In this section we compare 11 point defects in crystals that contain tantalum. With PBEsol in the unnamed code, we calculate their distance to the site's neighbours and change in volume per atom, which the table lists.

| crystal | crystal structure | defect | mean distance to neighbours (Å) | change in volume (%) |
|---|---|---|---|---|
| Ta3V3B4 | P2/m | 25% N | 2.1292 | -1.8 |
| TiTaC | Imma | 25% Sc | 2.2279 | 2.8 |
| TaIrO4 | Pmn2_1 | 12.5% Sb | 2.2363 | 1.4 |
| TaNb2N3 | P-6m2 | 16.7% O | 2.2729 | 0.6 |
| TaCr3CN3 | P3m1 | P-doped, cell of 32 atoms | 2.2863 | 3.2 |
| TaNb3PN3 | Pm | C-doped, cell of 32 atoms | 2.3072 | 0.3 |
| TaC | rock salt | O-doped, cell of 32 atoms | 2.3643 | 0.4 |
| Ta2Ni | I4/mcm | 6.25% Co | 2.5606 | -0.1 |
| Ta3S5 | P1 | As-doped, cell of 32 atoms | 2.5832 | 0.4 |
| Ti3Ta2Si3 | Ama2 | 25% Sc | 3.0402 | 1.9 |
| Ta3Pb | Pm-3n | 8.33% Nb | 3.0877 | 0.0 |

We find no clear connection between the distance to the site's neighbours and the change in volume per atom of these crystals. For the change in volume per atom, we find a mean of 2.1 % among the 3 crystals that contain carbon and a mean of 0.3 % among the others. The distance to the site's neighbours is almost the same for TaNb2N3 with 16.7% O (2.2729 Å) and P-doped TaCr3CN3 (2.2863 Å). Their changes in volume per atom, 0.6 % and 3.2 %, are clearly different. P-doped TaCr3CN3 has the largest change in volume per atom in the table (3.2 %), and Ta3V3B4 with 25% N has the smallest change in volume per atom (-1.8 %).